Calculated quantities: band gap and ionisation energy. Set: 8 films that contain oxygen. Method: vdW-DF-cx. Program: VASP. The geometries are those obtained from an earlier relaxation with PBE.

| crystal | crystal structure | film | band gap (eV) | ionisation energy (eV) |
|---|---|---|---|---|
| ZnO(10-10) | wurtzite | 8.5 Å | 1.0 | 5.956 |
| MgPbO2(100) | P4/nmm | 8.0 Å | 0.4 | 4.500 |
| HfTiO4(010) | Pc | 5.0 Å | 3.3 | 7.796 |
| SiGeO4(110) | C222_1 | 5.1 Å | 4.1 | 8.525 |
| Cu2O(111) | Pn-3m | 7.5 Å | 0.5 | 5.023 |
| SiO2(001) | P4_12_12 | 8.8 Å | 3.5 | 8.203 |
| ZrO2(100) | P4_2/nmc | 5.4 Å | 2.6 | 5.059 |
| In2O3(010) | Pbcn | 11.2 Å | 0.2 | 6.498 |

The data show a tendency for a higher ionisation energy to go with a larger band gap. The tendency does not hold for In2O3(010) compared with Cu2O(111). Although the ionisation energy of In2O3(010) is higher (6.498 eV against 5.023 eV), its band gap, 0.2 eV, is smaller than the 0.5 eV of Cu2O(111).

The ionisation energy is almost equal for Cu2O(111) (5.023 eV) and ZrO2(100) (5.059 eV). The band gap, however, differs clearly: 0.5 eV against 2.6 eV. Of all entries, SiGeO4(110) has the largest band gap, 4.1 eV, and In2O3(010) the smallest, 0.2 eV.